We report the maximum atomic spin moment and formation energy of 7 crystals that contain manganese, calculated at the PBE+U level with VASP 6.6.1.

```
crystal,max. spin moment of an atom (μB),formation energy (eV/atom)
MnSeO4 (Pnma),4.63,-1.52
MnPbCO4 (Pnma),4.62,-1.86
SrMnCuF7 (C2),3.84,-2.91
Nb2Mn2Cd2O9 (P-3c1),4.61,-2.34
Mn4OF6 (Ccce),4.66,-2.77
Na2Mn2Ga2O7 (P-3m1),3.94,-1.70
Li2ZrMnF8 (I-4),4.70,-3.55
```

Within this table, formation energy gives little indication of maximum atomic spin moment. With 4.70 μB, the maximum atomic spin moment of Li2ZrMnF8 is the largest in the set. At the other end, SrMnCuF7 has 3.84 μB.